Aluminium-doped crystals compared by substitution energy, distance to the site's neighbours and change in volume per atom

For 12 aluminium-doped crystals, the substitution energy, distance to the site's neighbours and change in volume per atom were calculated in VASP at the PBE level and are listed below.

```
crystal	crystal structure	defect	substitution energy (eV)	mean distance to neighbours (Å)	change in volume (%)
Ge3N4	P6_3/m	Al-doped, cell of 28 atoms	-1.3	1.86	0.3
MnSiO4	Cmmm	Al-doped, cell of 36 atoms	-2.2	1.89	-0.4
ZnCd2S3	P3m1	Al-doped, cell of 36 atoms	0.4	2.34	0.9
TaNbCo4	F-43m	Al-doped, cell of 24 atoms	-0.8	2.40	1.1
ZnSnAsP	Pmm2	Al-doped, cell of 32 atoms	-0.1	2.45	0.9
Si6SnC	R3m	Al-doped, cell of 32 atoms	-1.7	2.54	4.3
BeBr2	P3_121	Al-doped, cell of 27 atoms	1.4	2.58	3.4
ZnBe4Pd	F-43m	Al-doped, cell of 24 atoms	-0.6	2.59	0.1
PdIrGe	P-62m	Al-doped, cell of 27 atoms	-0.6	2.60	-0.2
InPt5P	P4/mmm	Al-doped, cell of 28 atoms	-1.2	2.81	-1.3
MgHgPtSi	P6_3mc	Al-doped, cell of 32 atoms	-1.3	2.87	3.8
NaAgSn	P6_3/mmc	Al-doped, cell of 36 atoms	0.5	3.09	-1.3
```

Al-doped BeBr2 and Al-doped PdIrGe have nearly the same distance to the site's neighbours (2.58 Å and 2.60 Å) but clearly different changes in volume per atom (3.4 % and -0.2 %). Sorting by distance to the site's neighbours does not bring the changes in volume per atom into any recognisable pattern. Of the crystals in the table, 3 contain silicon. Their mean change in volume per atom is 2.6 %, compared with 0.4 % for the remainder.